# Films that contain germanium: minimum direct gap and mean nearest-neighbour distance

This covers 9 films that contain germanium. For each one the table gives minimum direct gap and mean nearest-neighbour distance, calculated with r2SCAN in VASP.

| crystal | crystal structure | film | minimum direct gap (eV) | mean nearest-neighbour distance (Å) |
|---|---|---|---|---|
| Mg2Ge3O8(100) | C2/m | 14.6 Å | 4.2 | 1.8862 |
| TiGeO4(100) | I-4m2 | 5.6 Å | 2.8 | 1.8229 |
| GeO2(001) | P4_12_12 | 7.2 Å | 2.8 | 1.7096 |
| Ge2N2O(110) | Cmc2_1 | 14.8 Å | 2.7 | 1.7770 |
| GeSnO4(100) | P-42_1m | 9.2 Å | 2.3 | 1.8918 |
| SiGeO4(001) | P-42_1m | 16.8 Å | 1.6 | 1.7916 |
| Tl2CdGeTe4(100) | I-42m | 4.2 Å | 1.1 | 2.8833 |
| Ca2Ge(010) | Pnma | 7.2 Å | 0.3 | 2.8975 |
| MgGeSb2(11-20) | P3m1 | 8.9 Å | 0.2 | 2.6339 |

Mean nearest-neighbour distance and minimum direct gap tend to go opposite ways. Where the mean nearest-neighbour distance is larger, the minimum direct gap is usually smaller. Compare Mg2Ge3O8(100) with Ge2N2O(110). Mg2Ge3O8(100) has a larger mean nearest-neighbour distance (1.8862 Å against 1.7770 Å). Its minimum direct gap, though, is larger: 4.2 eV against 2.7 eV.